Data for crystals that contain aluminium: mean nearest-neighbour distance and formation energy

The table lists the mean nearest-neighbour distance and formation energy of 8 crystals that contain aluminium, calculated with PBE in VASP.

| crystal | structure | mean nearest-neighbour distance (Å) | formation energy (eV/atom) |
|---|---|---|---|
| ZrAl2PbO6 | P-3m1 | 1.95 | -2.5182 |
| Al4Ga4P3N5 | Pm | 2.01 | -0.5326 |
| Al3Cu | P-3m1 | 2.67 | -0.0374 |
| LaYAl2O6 | Pm | 1.96 | -3.0647 |
| ScAl2GaS6 | R3 | 2.41 | -1.0737 |
| Ti3AlN4 | C2/m | 2.06 | -1.5371 |
| Al4CoNi2Rh | Pmmm | 2.51 | -0.7295 |
| Al5GaInAs7 | Cm | 2.49 | -0.4250 |

A higher formation energy mostly goes with a larger mean nearest-neighbour distance in these crystals. An exception is Al4Ga4P3N5: its formation energy is higher than that of ScAl2GaS6 (-0.5326 eV/atom against -1.0737 eV/atom), yet its mean nearest-neighbour distance is smaller (2.01 Å against 2.41 Å).